**Maximum atomic spin moment and maximum gap near the Fermi level across a set of point defects in crystals that contain silicon**

We calculated the maximum atomic spin moment and maximum gap near the Fermi level of 17 point defects in crystals that contain silicon with r2SCAN+rVV10, using the unnamed code. The results are shown in the table below. The atomic positions and cell shapes come from an earlier relaxation with r2SCAN.

```
crystal	crystal structure	defect	max. spin moment of an atom (μB)	max. gap near the Fermi level (eV)
LiSiBO4	I-4	Zn-doped, cell of 35 atoms	0.138	6.06
CaCdSi2O6	C2/c	Cd vacancy, cell of 39 atoms	0.251	4.33
LuScSi2O7	C2	Si vacancy, cell of 32 atoms	0.871	3.44
MgZnSiO4	Imma	In-doped, cell of 56 atoms	0.056	3.21
MgCdSiSnO6	R3	Mg vacancy, cell of 69 atoms	0.119	2.99
Y2Si2O7	P2_1/m	Sb-doped, cell of 44 atoms	0.177	2.95
SiGe3O8	C2/m	Ge vacancy (site 1 of 2), cell of 47 atoms	0.623	2.45
SiGeSnN4	P2_1/m	25% B	0.329	1.82
Al2SiGeO7	Cm	Sb-doped, cell of 44 atoms	0.165	1.80
Si2GeO6	C2	Cu interstitial, cell of 37 atoms	0.258	1.62
SiS2	–	4.17% Ga, sheet	0.134	1.59
Zn4SiSnO8	F-43m	N-doped, cell of 56 atoms	0.393	1.33
Ni2SiO4	spinel	S-doped, cell of 28 atoms	1.697	1.29
SiC	P6_3mc	C vacancy (site 2 of 2), cell of 71 atoms	0.099	1.27
Ti2Pt2SiGe	P-4m2	Cu-doped, cell of 24 atoms	0.143	0.97
MnSiN2	Pna2_1	Sb-doped, cell of 32 atoms	3.908	0.87
MgCu2SiSe4	Pmn2_1	Sb-doped, cell of 32 atoms	0.156	0.79
```

The crystal with the largest maximum atomic spin moment is Sb-doped MnSiN2 (3.908 μB), and the one with the smallest maximum atomic spin moment is In-doped MgZnSiO4 (0.056 μB). It is natural to ask whether the maximum atomic spin moment and the maximum gap near the Fermi level are linked. For the crystals in this table, there is no clear sign that they are.